# Computed mean nearest-neighbour distance, work function, density of states near the Fermi level and surface energy for a set of films that contain titanium

Values of mean nearest-neighbour distance, work function, density of states near the Fermi level and surface energy are given for 12 films that contain titanium. They were obtained from r2SCAN calculations run in VASP.

| crystal | crystal structure | film | mean nearest-neighbour distance (Å) | work function (eV) | DOS within 0.2 eV of the Fermi level (states/eV per atom) | surface energy (J/m²) |
|---|---|---|---|---|---|---|
| TiNbO4(100) | I-4m2 | 7.8 Å | 1.89 | 3.68 | 0.26 | 0.8 |
| ZrTi2N3(100) | C2/m | 13.0 Å | 2.10 | 2.31 | 0.38 | 1.2 |
| HfTiN2(110) | P4/mmm | 6.6 Å | 2.13 | 2.32 | 0.42 | 1.6 |
| Zr2HfTi3N6(100) | C2/m | 9.3 Å | 2.09 | 2.60 | 0.44 | 2.6 |
| ZrTiN2(11-20) | P-6m2 | 6.1 Å | 2.04 | 3.58 | 0.44 | 2.5 |
| ZrHf2TiN4(010) | C2/m | 6.3 Å | 2.08 | 3.25 | 0.50 | 2.9 |
| TiNiGe2(100) | Pmn2_1 | 7.7 Å | 2.46 | 4.42 | 0.56 | 1.2 |
| TiGe2(010) | Fddd | 4.3 Å | 2.62 | 4.71 | 0.61 | 1.4 |
| HfTi4N5(010) | Immm | 4.3 Å | 2.08 | 2.64 | 0.61 | 1.6 |
| TiCu2AgW(110) | I4mm | 7.7 Å | 2.59 | 4.13 | 0.88 | 1.8 |
| Ti2Ni2SiGe(010) | P2_1/m | 7.3 Å | 2.36 | 4.49 | 0.90 | 2.5 |
| TiMo(010) | Cmmm | 11.6 Å | 2.67 | 4.69 | 1.16 | 2.3 |

Extremes of mean nearest-neighbour distance: maximum 2.67 Å (TiMo(010)), minimum 1.89 Å (TiNbO4(100)). A higher density of states near the Fermi level mostly goes with a larger mean nearest-neighbour distance in these crystals. An exception is HfTi4N5(010): its density of states near the Fermi level is higher than that of HfTiN2(110) (0.61 states/eV per atom against 0.42 states/eV per atom), yet its mean nearest-neighbour distance is smaller (2.08 Å against 2.13 Å).